**Computed change in volume per atom and distance to the site's neighbours for point defects in crystals that contain germanium**

Here we summarize LDA calculations in CP2K of the change in volume per atom and distance to the site's neighbours for 8 point defects in crystals that contain germanium.

| crystal | crystal structure | defect | change in volume (%) | mean distance to neighbours (Å) |
|---|---|---|---|---|
| Ge5C3 | P-43m | 8.33% N | 0.00 | 2.07 |
| SiGe | P3m1 | 16.7% B | -6.29 | 2.17 |
| Ge4SnC | P3m1 | Ga-doped, cell of 24 atoms | -2.56 | 2.37 |
| Si3Ge5 | P3m1 | 8.33% Ga | 0.40 | 2.38 |
| ZnGeP2 | I-42d | In-doped, cell of 40 atoms | 1.42 | 2.50 |
| SiGe3Sn2 | P3m1 | 12.5% In | -0.12 | 2.57 |
| SiGe3 | P-6m2 | 25% Sb | 5.18 | 2.65 |
| GeSn | P3m1 | Bi-doped, cell of 24 atoms | 1.69 | 2.84 |

- The distance to the site's neighbours spans from 2.07 Å for Ge5C3 with 8.33% N to 2.84 Å for Bi-doped GeSn.
- On the whole, a larger change in volume per atom goes with a larger distance to the site's neighbours, but not in every case.
- One exception is Ge5C3 with 8.33% N, with a change in volume per atom of 0.00 % and a distance to the site's neighbours of 2.07 Å, compared with Ga-doped Ge4SnC, with a change in volume per atom of -2.56 % and a distance to the site's neighbours of 2.37 Å. Its change in volume per atom is larger, but its distance to the site's neighbours is smaller.
- Averaged over the 3 crystals that contain tin, the distance to the site's neighbours is 2.59 Å. For the rest of the table it is 2.35 Å.